### A look at mean nearest-neighbour distance and effective electron mass in crystals that contain sulfur

Here are 15 crystals that contain sulfur, each with its mean nearest-neighbour distance and effective electron mass. The numbers come from calculations with PBE+D3(BJ), run in GPAW.

| crystal | structure | mean nearest-neighbour distance (Å) | electron mass (mₑ) |
|---|---|---|---|
| HfSn2Se4S2 | Cm | 2.629 | 1.1 |
| ZrSnSe3S | Cm | 2.635 | 0.8 |
| WMo3S8 | P-6m2 | 2.401 | 0.6 |
| Al3Ga5Te2Se3S3 | P3m1 | 2.459 | 0.5 |
| Na2SO4 | Fddd | 1.736 | 0.5 |
| W4Se7S | P3m1 | 2.514 | 0.5 |
| W2Se3S | P3m1 | 2.493 | 0.5 |
| Hf2Se3S | P3m1 | 2.627 | 0.4 |
| SiSnS4 | P3m1 | 2.450 | 0.4 |
| GeSnS4 | P3m1 | 2.502 | 0.4 |
| Sn3Se4S2 | C2/m | 2.645 | 0.3 |
| Ga4Se3S | P-6m2 | 2.444 | 0.2 |
| Bi2Sb2Te3S3 | Cm | 2.805 | 0.1 |
| GaInSeS | Pm | 2.488 | 0.1 |
| Ga2In2Se3S | Cm | 2.481 | 0.1 |

In this table, the mean nearest-neighbour distance and the effective electron mass show no clear relation. At the top of the mean nearest-neighbour distance scale sits Bi2Sb2Te3S3, with 2.805 Å. At the bottom sits Na2SO4, with 1.736 Å.